The 12 point defects in crystals that contain oxygen considered here were each calculated with r2SCAN, using GPAW 26.7.0, and their distance to the site's neighbours, change in volume per atom and maximum gap near the Fermi level are collected in the table.

| crystal | crystal structure | defect | mean distance to neighbours (Å) | change in volume (%) | max. gap near the Fermi level (eV) |
|---|---|---|---|---|---|
| BaAl2O4 | P6_322 | S-doped, cell of 42 atoms | 2.2392 | 4.264 | 4.381 |
| BaSrZr2O6 | Imm2 | 16.7% F | 2.2533 | 2.298 | 4.125 |
| Si3SnO8 | Cmmm | Ge-doped, cell of 24 atoms | 1.8869 | 2.158 | 3.857 |
| TaAlO4 | Pbcn | 6.25% Cl | 2.3797 | 4.576 | 3.764 |
| ZrO2 | P4_2/mnm | 25% F | 2.2938 | 4.771 | 3.384 |
| Ba2LaNbO6 | C2/m | 16.7% Cl | 2.6462 | 11.286 | 3.111 |
| ZrSn3O8 | Immm | In-doped, cell of 24 atoms | 2.1478 | 1.564 | 2.729 |
| HfGeO4 | Cmmm | 25% F, −0.8% biaxial strain in the (010) plane | 2.0747 | −0.282 | 2.611 |
| ZnGeO3 | R3c | In-doped, cell of 40 atoms | 2.1141 | 3.452 | 2.330 |
| ScTaPb2O6 | Pmm2 | 16.7% Cl | 2.8525 | 24.317 | 1.999 |
| ZnO | wurtzite | 12.5% Al | 1.8062 | 0.104 | 1.316 |
| WO3 | P4/nmm | 12.5% Nb | 1.9900 | 1.251 | 1.265 |

For most pairs of crystals in the table, the one with the larger change in volume per atom also has the larger distance to the site's neighbours. An exception is Ge-doped Si3SnO8. Its change in volume per atom (2.158 %) is larger than that of HfGeO4 with 25% F (−0.282 %), yet its distance to the site's neighbours, 1.8869 Å, is smaller than the 2.0747 Å of HfGeO4 with 25% F. The distance to the site's neighbours ranges from 1.8062 Å for ZnO with 12.5% Al to 2.8525 Å for ScTaPb2O6 with 16.7% Cl.